Calculations with PET-OMAD-S in UPET give the mean nearest-neighbour distance and density shown here. The set holds 13 crystals of space group Pnma that contain sulfur. The formula fixes the mean atomic mass. It is not an output of the calculations.

```
crystal,mean nearest-neighbour distance (Å),density (g/cm³),mean atomic mass (u)
Li2S,2.4117,1.811,15
Na2S,2.7753,2.048,26
K2S,3.1170,2.044,37
LiAgS,2.3991,4.560,49
Sr2ZnS3,2.5366,4.094,56
CuAsS,2.2640,4.990,57
CuSbS2,2.3159,5.171,62
Rb2S,3.2543,3.299,68
CuAgS,2.3151,6.687,68
AgAsS,2.3264,5.217,72
LaLuS3,2.6712,5.736,82
BaHfS3,2.6282,5.724,82
Cs2S,3.3759,4.303,99
```

In most cases, the mean atomic mass is higher when the density is higher. This is a tendency, not a law. Not every crystal fits. CuAgS has a higher density than Cs2S (6.687 g/cm³ against 4.303 g/cm³), but a lower mean atomic mass (68 u against 99 u). Of the two, Cs2S has the heavier atoms. Still, it is the less dense one. Its atoms take up more room: 38.317 Å³ per atom against 16.842 Å³ for CuAgS. Density is mean atomic mass over volume per atom, so this explains it. Look also at LiAgS and Rb2S. With 4.560 g/cm³, LiAgS has the higher density of the two, while Rb2S has 3.299 g/cm³. In mean atomic mass, though, LiAgS comes out lower, with 49 u against 68 u for Rb2S. Why is Rb2S less dense than LiAgS? Its atoms are heavier, but they take up more room. The volume per atom is 34.063 Å³ for Rb2S and 17.828 Å³ for LiAgS. Since density is mass over volume per atom, the larger volume decides it. A mean density of 5.616 g/cm³ holds for the 3 crystals that contain copper. The remaining crystals average 3.884 g/cm³. Compare the two ends. CuAgS shows the highest density, 6.687 g/cm³. Li2S shows the lowest density, 1.811 g/cm³.